## Table of work function and density of states near the Fermi level for films that contain tellurium

This section reports work function and density of states near the Fermi level of 20 films that contain tellurium, computed with PBE in Quantum ESPRESSO.

| crystal | crystal structure | film | work function (eV) | DOS within 0.2 eV of the Fermi level (states/eV per atom) |
|---|---|---|---|---|
| CrGeTe2(100) | Pnnm | 10.2 Å | 4.50 | 0.299 |
| Te5Se2(0001) | – | 14 Å, Se at the surface | 5.13 | 0.320 |
| MnZnTe2(10-10) | P-3m1 | 7.1 Å | 4.79 | 0.395 |
| Li2GaPTe(110) | P4/mmm | 7.7 Å | 4.52 | 0.409 |
| Pt3Te4(10-11) | R-3m | 6.9 Å | 4.74 | 0.439 |
| NbTe2(010) | C2/m | 7.2 Å | 5.04 | 0.468 |
| Pt3Te2Se4(100) | C2/m | 10.1 Å | 5.28 | 0.505 |
| GaIn2Te3(100) | Immm | 6.5 Å | 4.57 | 0.541 |
| TeSe(010) | – | 9 Å, Se at the surface | 4.72 | 0.549 |
| ZrWTe8(100) | P422 | 13.2 Å | 4.73 | 0.571 |
| PdPtTe2(11-20) | R3m | 6.0 Å | 4.84 | 0.616 |
| Mn3P2Te(100) | – | 8 Å, Te at the surface | 4.46 | 0.645 |
| ZrMoTe8(100) | P422 | 13.1 Å | 4.74 | 0.646 |
| PtTeSe(11-20) | P3m1 | 7.8 Å | 4.93 | 0.680 |
| TeS(010) | – | 9 Å, S at the surface | 5.58 | 0.689 |
| Co3Te4Se2(010) | – | 9 Å, Se at the surface | 4.99 | 0.736 |
| Nb3Te4(0001) | P6_3/m | 3.6 Å | 4.32 | 0.756 |
| CrFeTe2(010) | Imm2 | 17.1 Å | 4.58 | 0.794 |
| CoNiTe4(10-10) | P-3m1 | 6.6 Å | 4.94 | 0.806 |
| Ti3Te4(001) | C2/m | 6.2 Å | 4.75 | 0.913 |

Within this set, the work function does not follow the density of states near the Fermi level in any evident way. Averaged over the 5 crystals that contain selenium, the work function is 5.01 eV, against 4.74 eV for the remaining crystals.